Crystals of space group R-3: calculated density, band gap and effective hole mass

For 8 crystals of space group R-3, the density, band gap and effective hole mass listed in the table are results of calculations carried out with VASP at the rev-vdW-DF2 level.

| crystal | density (g/cm³) | band gap (eV) | hole mass (mₑ) |
|---|---|---|---|
| CdPTe3 | 5.8 | 0.36 | 0.4 |
| ZnPTe3 | 5.6 | 0.49 | 0.3 |
| Na2ReI6 | 5.1 | 0.54 | 2.0 |
| CdPSe3 | 5.1 | 1.06 | 0.9 |
| AgBiP2Se6 | 5.5 | 1.09 | 1.6 |
| CrBr3 | 4.6 | 1.32 | 2.8 |
| SnPS3 | 3.4 | 1.45 | 0.7 |
| SbI3 | 5.1 | 1.95 | 1.1 |

On the whole, the density and the band gap move in opposite directions: where the density is higher, the band gap is usually smaller. One pair that goes against it is AgBiP2Se6 and Na2ReI6. Although AgBiP2Se6 has the higher density, 5.5 g/cm³ compared with 5.1 g/cm³, its band gap of 1.09 eV is larger than the 0.54 eV of Na2ReI6. The density spans the range from 3.4 g/cm³ for SnPS3 to 5.8 g/cm³ for CdPTe3.